Below are mean nearest-neighbour distance and electron affinity of 12 sheets that contain molybdenum. We calculated them with the unnamed plane-wave code at the r2SCAN+D3(BJ) level.

| crystal | form | mean nearest-neighbour distance (Å) | electron affinity (eV) |
|---|---|---|---|
| NbReMoS6 | single layer | 2.3993 | 4.606 |
| MoTeSe | 2 layers | 2.5976 | 3.914 |
| Mo5Te2Se8 | single layer | 2.5481 | 3.911 |
| MoS2 | 4 layers | 2.4008 | 4.372 |
| WMoSe2S2 | 3 layers | 2.4432 | 4.128 |
| VMoO5 | single layer | 1.7064 | 5.506 |
| WMoTe2S2 | 2 layers | 2.5059 | 4.062 |
| WMo2S6 | single layer | 2.4013 | 4.359 |
| WMoTe4 | single layer | 2.7204 | 3.769 |
| WMoO4 | 5 layers | 2.0177 | 5.497 |
| MoSeS | 4 layers | 2.4401 | 4.178 |
| CdMoTeO6 | single layer | 1.8598 | 4.686 |

In this table, the mean nearest-neighbour distance tends to drop as the electron affinity rises. Compare MoTeSe (electron affinity 3.914 eV, mean nearest-neighbour distance 2.5976 Å) with Mo5Te2Se8 (electron affinity 3.911 eV, mean nearest-neighbour distance 2.5481 Å). Here the crystal with the larger electron affinity has the larger mean nearest-neighbour distance. WMoTe4 has the largest mean nearest-neighbour distance here (2.7204 Å). VMoO5 has the smallest (1.7064 Å).